Below are 14 crystals of space group P3m1. Their elastic constant C13, elastic constant C11, product of resistivity and mean free path and Debye temperature were calculated using PBEsol as implemented in VASP 6.6.1.

| crystal | C13 (GPa) | C11 (GPa) | resistivity × mean free path (×10⁻¹⁶ Ω m²) | elastic Debye temperature (K) |
|---|---|---|---|---|
| In3NiAg | 49.5 | 122.1 | 16.1 | 247.62 |
| HfNbCN | 146.7 | 556.9 | 24.9 | 576.78 |
| TaNbGe | 150.2 | 211.2 | 13.6 | 242.70 |
| V2WCN2 | 151.4 | 675.5 | 29.0 | 817.57 |
| Ta3MoN2 | 243.3 | 442.3 | 9.6 | 404.52 |
| Ga2InAsN2 | 68.6 | 170.4 | 54.0 | 360.62 |
| TaSiC2 | 118.1 | 377.5 | 13.5 | 512.82 |
| CoNiPt | 139.1 | 452.8 | 6.0 | 412.64 |
| MnFe2Co | 167.7 | 552.2 | 4.6 | 668.70 |
| AlCuIr2 | 134.4 | 435.6 | 9.8 | 399.15 |
| TiTaN | 137.0 | 452.8 | 22.7 | 498.52 |
| NbVCO | 141.3 | 495.9 | 14.8 | 655.85 |
| TiCuAg | 95.3 | 173.4 | 9.2 | 261.18 |
| TiCrN | 119.8 | 471.1 | 12.6 | 715.51 |

The highest elastic constant C13 belongs to Ta3MoN2 (243.3 GPa), the lowest elastic constant C13 to In3NiAg (49.5 GPa). Crystals with a higher elastic constant C13 tend to have a higher elastic constant C11 as well. One exception is TaNbGe, whose elastic constant C13 of 150.2 GPa is higher than the 119.8 GPa of TiCrN, whilst its elastic constant C11, 211.2 GPa, is lower than 471.1 GPa. Of the crystals listed, 4 contain tantalum. Their mean elastic constant C13 is 162.2 GPa, compared with 121.4 GPa for the rest. For TaNbGe and V2WCN2 the elastic constant C13 is almost equal (150.2 GPa, 151.4 GPa), whereas the elastic constant C11 is 211.2 GPa for one and 675.5 GPa for the other.

Whether each of these crystals can actually be made is not something these calculations show. Some exist only on paper.